**Table of outward shift of the neighbours and defect formation energy for point defects in crystals that contain gallium**

This table holds 16 point defects in crystals that contain gallium. Each row gives the outward shift of the neighbours and defect formation energy, calculated with r2SCAN in VASP 6.6.1.

\begin{tabular}{lrrrr}
\hline
crystal & crystal structure & defect & mean outward shift of neighbours (Å) & defect formation energy (eV) \\
\hline
Al3GaSb3As & R3m & Ga vacancy, cell of 31 atoms & -0.18 & 2.93 \\
Ga7Te10 & R32 & Te vacancy (site 1 of 5), cell of 33 atoms & -0.38 & 2.29 \\
GaAs & R-3m & Ga-on-As antisite, cell of 28 atoms & -0.01 & 2.14 \\
GaAlAs2 & Cm & Ga vacancy (site 2 of 3), cell of 35 atoms & -0.11 & 3.89 \\
GaBSb2 & R3m & Sb-on-Ga antisite, cell of 28 atoms & 0.27 & 2.38 \\
Hf2GaSb3 & P-4m2 & Hf vacancy, cell of 23 atoms & -0.09 & 3.26 \\
Hf4AlGaN2 & P-6m2 & Al vacancy, cell of 31 atoms & -0.01 & 3.23 \\
Al2GaInN4 & I-4 & In-on-Ga antisite, cell of 40 atoms & 0.16 & 1.21 \\
LuGa3 & Cu3Au type & Ga vacancy, cell of 31 atoms & -0.04 & 0.27 \\
Sc2GaInO6 & R3 & In vacancy, cell of 39 atoms & 0.18 & 8.26 \\
Sc5GaN6 & P-6m2 & Sc vacancy (site 2 of 3), cell of 35 atoms & 0.07 & 10.49 \\
AlGaAsP & R3m & As-on-Al antisite, cell of 28 atoms & 0.14 & 3.03 \\
Ga2Te5 & I4/m & Ga vacancy, cell of 27 atoms & 0.07 & 2.20 \\
GaAlP2 & R3m & Al vacancy, cell of 27 atoms & 0.02 & 3.41 \\
AlGa5As6 & P3m1 & Al-on-As antisite (site 2 of 6), cell of 36 atoms & 0.02 & 2.78 \\
AlGa2Sb3 & Imm2 & Ga-on-Al antisite, cell of 30 atoms & -0.01 & 0.04 \\
\hline
\end{tabular}

The outward shift of the neighbours ranges from −0.38 Å for the Te vacancy in Ga7Te10 to 0.27 Å for the Sb-on-Ga antisite in GaBSb2. In this table the defect formation energy and the outward shift of the neighbours show no clear relation. The defects are neutral. Their energies are for atoms exchanged with the pure elements.